The volume per atom and minimum optical phonon frequency of crystals that contain nickel

Each row of the table is one of 12 crystals that contain nickel, with its volume per atom and minimum optical phonon frequency as obtained from PET-OMAD-S calculations in UPET.

```
crystal,volume per atom (Å³),min. optical phonon at Γ (cm⁻¹)
NbNiSi (half-Heusler),14.74,256
VNi2 (Immm),10.98,187
Ni2HN (P-4m2),7.98,157
Ni3O2 (R-3m),10.85,157
TiNiSi (Pnma),12.81,150
Ni2NCl (P-4m2),12.57,132
HfAlNi2 (Heusler),13.67,117
Al3Ni (P-6m2),14.19,111
Ni3Sb (P6_3/mmc),12.45,106
NiGe (Pnma),13.10,103
Zr2Ni (I4/mcm),17.67,99
NiH (P4_2/mmc),6.75,27
```

The volume per atom ranges from 6.75 Å³ for NiH to 17.67 Å³ for Zr2Ni. There is no clear connection here between the volume per atom and the minimum optical phonon frequency.